We calculate the ionisation energy and electron affinity of 10 films that contain oxygen with PBE+D3, using CP2K 2026.2, and collect the results in the table below. The structures come from a prior relaxation with PBEsol.

```
crystal	crystal structure	film	ionisation energy (eV)	electron affinity (eV)
SnSiO4(110)	C222_1	5.1 Å	8.5	5.8
Cd2As2O7(110)	C2/m	16.4 Å	7.3	5.4
GeO2(0001)	P3_221	9.5 Å	8.2	4.8
GaInO3(0001)	R-3	14.1 Å	6.3	4.5
Cu2O(111)	Pn-3m	7.3 Å	4.9	4.3
MgZn3O4(010)	Cm	8.1 Å	5.9	4.1
InCu3O2(0001)	R-3m	6.5 Å	4.8	3.9
LiAlO2(001)	P4_12_12	9.4 Å	6.4	2.6
LaAgO2(11-20)	R-3m	5.7 Å	3.8	1.6
SrCa3O4(010)	C2/m	8.6 Å	3.3	1.4
```

The ionisation energy and the electron affinity follow a common tendency, with a higher ionisation energy generally going with a larger electron affinity. The tendency does not hold for LiAlO2(001) and Cu2O(111). With an ionisation energy of 6.4 eV, LiAlO2(001) exceeds Cu2O(111) (4.9 eV) in this respect, but its electron affinity of 2.6 eV is smaller than that of Cu2O(111), which is 4.3 eV. SnSiO4(110) has the highest ionisation energy in the table (8.5 eV), and SrCa3O4(010) has the lowest ionisation energy (3.3 eV).